Properties of films with (001) faces: minimum direct gap and surface energy

Listed here are 7 films with (001) faces with their minimum direct gap and surface energy. The values were calculated with PBE, using Quantum ESPRESSO 7.5.

| crystal | crystal structure | film | minimum direct gap (eV) | surface energy (J/m²) |
|---|---|---|---|---|
| SrZrO3(001) | Pnma | 8.7 Å | 3.54 | 1.088 |
| Ba2HfO4(001) | I4/mmm | 13.5 Å | 2.81 | 0.497 |
| AgReO4(001) | I4_1/a | 5.8 Å | 2.54 | 0.133 |
| PtSnSe(001) | P2_13 | 6.4 Å | 0.80 | 0.329 |
| SnSe(001) | rock salt | 12.0 Å | 0.51 | 0.103 |
| MgO(001) | Pm-3n | 6.6 Å | 0.48 | 2.164 |
| PdTe2(001) | Pa-3 | 6.8 Å | 0.44 | 0.193 |

The values give no sign of a systematic link between the surface energy and the minimum direct gap.